Table of band gap and surface energy for films with (11-20) faces that contain oxygen

We calculated the band gap and surface energy of 8 films with (11-20) faces that contain oxygen with LDA in SIESTA, and the table summarizes the results.

```
crystal	crystal structure	film	band gap (eV)	surface energy (J/m²)
MgZn3O4(11-20)	P3m1	8.0 Å	1.93	1.567
LiNbO3(11-20)	R3c	5.1 Å	3.49	1.340
ScInCdO4(11-20)	R3m	8.5 Å	1.61	1.308
LiBiO3(11-20)	R-3c	5.4 Å	0.30	1.232
In2CO(11-20)	P-6m2	5.8 Å	0.00	1.073
SrZrO2(11-20)	R3m	5.5 Å	0.20	0.767
RbLiO(11-20)	P6_3/mmc	5.1 Å	1.26	0.669
BaHfO2(11-20)	R3m	7.3 Å	0.00	0.371
```

The surface energy and the band gap tend to go together in this table: a higher surface energy usually comes with a larger band gap. In2CO(11-20) and RbLiO(11-20) go against this trend. In2CO(11-20) has the higher surface energy of the two (1.073 J/m² against 0.669 J/m²), yet its band gap (0.00 eV) is smaller than that of RbLiO(11-20) (1.26 eV).